For 9 crystals that contain cadmium, the formation energy, minimum direct gap and mean nearest-neighbour distance were computed at the rSCAN level in GPAW and are listed here. We did not compute the mean atomic mass. It was obtained from the chemical formula.

```
crystal,structure,formation energy (eV/atom),mean atomic mass (u),minimum direct gap (eV),mean nearest-neighbour distance (Å)
MgCdS2,P3m1,-1.2447,50,2.5,2.475
CdSe,NiAs type,-0.6062,96,0.5,2.852
Cd3Te2Se,P3m1,-0.6038,112,0.7,2.741
CdSe,wurtzite,-0.7499,96,1.1,2.651
CdPbS2,P3m1,-0.6055,96,2.1,2.610
CdPbTe2,P3m1,-0.3910,144,1.6,2.906
CdPbSe2,P3m1,-0.5694,119,1.9,2.723
CdHgS2,P3m1,-0.5411,94,0.6,2.551
CdSe,zinc blende,-0.7501,96,1.0,2.651
```

The mean nearest-neighbour distance ranged from 2.475 Å for MgCdS2 to 2.906 Å for CdPbTe2. Crystals with a larger mean nearest-neighbour distance mostly had a higher mean atomic mass as well, though not in every case. CdSe (NiAs type) and CdPbSe2 went against the tendency. The mean nearest-neighbour distance was larger for CdSe (NiAs type) (2.852 Å) than for CdPbSe2 (2.723 Å), while the mean atomic mass of CdSe (NiAs type) (96 u) was lower than that of CdPbSe2 (119 u). The mean nearest-neighbour distance rose steadily along CdPbS2 2.610 Å, CdPbSe2 2.723 Å, CdPbTe2 2.906 Å, a series in which one element was replaced by the next one down its group.